Calculated values of the defect formation energy and maximum shift of a host atom are reported for 6 nickel vacancies in crystals that contain copper. All calculations were performed with the unnamed code at the PBEsol level.

| crystal | crystal structure | defect | defect formation energy (eV) | max. shift of a host atom (Å) |
|---|---|---|---|---|
| NiCu | R-3m | Ni vacancy, cell of 31 atoms | 1.70 | 0.04 |
| Ni2Cu7 | P-31m | Ni vacancy, cell of 26 atoms | 1.41 | 0.04 |
| AlCoNiCu | I-4m2 | Ni vacancy, cell of 31 atoms | 1.36 | 0.04 |
| Zn2NiCu | Pmmm | Ni vacancy, cell of 31 atoms | 1.11 | 0.05 |
| AlNiCu2 | F-43m | Ni vacancy, cell of 31 atoms | 0.93 | 0.09 |
| Ni4CuAuSn2 | R-3m | Ni vacancy (next to 1 Au, 3 Cu, 6 Ni and 4 Sn), cell of 31 atoms | 0.07 | 0.27 |

In most cases, the maximum shift of a host atom is smaller where the defect formation energy is higher.

The defect energies are calculated for neutral defects, with atoms exchanged with the pure elements.